The table lists the band gap and ionisation energy of 11 films that contain magnesium. All values were calculated with PBEsol in CP2K. Before these calculations, all structures were relaxed with PBE.

| crystal | crystal structure | film | band gap (eV) | ionisation energy (eV) |
|---|---|---|---|---|
| MgWO4(010) | P2/c | 11.5 Å | 3.499 | 7.167 |
| MgPbSeS(11-20) | R3m | 4.0 Å | 2.343 | 5.325 |
| MgNiF4(100) | Cmmm | 6.6 Å | 1.234 | 7.870 |
| Mg2ClF3(100) | – | 9 Å, Cl at the surface | 3.174 | 7.335 |
| MgZn4S5(11-20) | – | 8 Å, S at the surface | 2.540 | 6.184 |
| MgZnSe2(11-20) | P3m1 | 6.2 Å | 2.371 | 5.958 |
| NaMgAs(001) | P4/nmm | 21.6 Å | 0.863 | 3.086 |
| MgZnCd2S2O2(110) | Amm2 | 8.7 Å | 1.169 | 5.595 |
| MgSiO3(11-20) | R3c | 4.9 Å | 3.074 | 6.431 |
| MgCu2O3(100) | Pmmn | 8.1 Å | 0.150 | 4.661 |
| MgF2(100) | – | 9 Å, F at the surface | 6.284 | 9.473 |

MgF2(100) came out with the highest ionisation energy (9.473 eV), while NaMgAs(001) had the lowest (3.086 eV). A higher ionisation energy tended to go with a larger band gap in this table.

MgNiF4(100) and MgZn4S5(11-20) did not fit this. The ionisation energy of MgNiF4(100) was higher (7.870 eV against 6.184 eV), but its band gap, 1.234 eV, was smaller than the 2.540 eV of MgZn4S5(11-20). The 3 crystals that contain fluorine had a mean ionisation energy of 8.226 eV, the others one of 5.551 eV.